I calculated the formation energy and minimum direct gap of 10 crystals that contain nitrogen with r2SCAN+rVV10 in VASP 6.6.1 and list the results in the table below. Note on the mass column: these values follow from the formulas and were not computed.

```
crystal          mean atomic mass (u)  formation energy (eV/atom)  minimum direct gap (eV)
BN (P-6m2)                      12.41                       -1.45                     5.10
B3PN2 (R32)                     15.24                       -0.73                     2.40
AlB2PN2 (Amm2)                  17.93                       -0.58                     1.17
InB3N4 (Imm2)                   25.41                       -0.23                     0.66
YAl4GaN6 (P3m1)                 29.22                       -1.44                     2.97
InB2PN2 (I-4m2)                 32.57                       -0.13                     0.26
InBN2 (Aem2)                    38.41                       -0.47                     2.39
Ga2PN (Amm2)                    46.11                       -0.05                     0.18
ScInN2 (P3m1)                   46.95                       -1.07                     1.78
Zr2SN2 (P-3m1)                  48.50                       -2.09                     1.95
```

Across the table, the formation energy and the minimum direct gap broadly move in opposite directions. An exception: B3PN2 has a higher formation energy than Zr2SN2 (-0.73 eV/atom against -2.09 eV/atom), yet its minimum direct gap of 2.40 eV is larger than the 1.95 eV of Zr2SN2. InBN2 is a further exception: its formation energy is higher than that of ScInN2 (-0.47 eV/atom against -1.07 eV/atom), yet its minimum direct gap is larger than that of ScInN2 (2.39 eV against 1.78 eV).